Take 9 crystals that contain nitrogen. Their volume per atom and density, as listed below, were obtained from PBEsol calculations in VASP 6.6.1. The mean atomic mass is the exception among the columns. It follows from the formula alone.

```
crystal    structure  volume per atom (Å³)  density (g/cm³)  mean atomic mass (u)
In4PN3          Pmm2                  17.6             6.29                 66.53
TaV5N6         P-62m                   8.7             8.25                 43.31
Hf3AlN          Cmcm                  16.3            11.74                115.29
Nb2Mo2CN3       P3m1                  10.4             8.61                 53.97
Cs4NCl         P-43m                  61.5             2.61                 96.85
NbMo2N3        P-6m2                  10.1             8.99                 54.47
TaRuN2           P-6                  10.8            11.91                 77.51
Ga3As2N         Imm2                  18.3             5.66                 62.17
TaNb4CrN6       P3m1                  10.2             9.30                 57.38
```

Put the mean atomic mass next to the volume per atom. Where the mean atomic mass is higher, the volume per atom is mostly larger as well. Not every pair follows this. For Hf3AlN, the mean atomic mass is 115.29 u, above the 62.17 u of Ga3As2N. But the volume per atom of Hf3AlN is 16.3 Å³, which is smaller than the 18.3 Å³ of Ga3As2N. Cs4NCl has the largest volume per atom here, 61.5 Å³. TaV5N6 has the smallest, 8.7 Å³.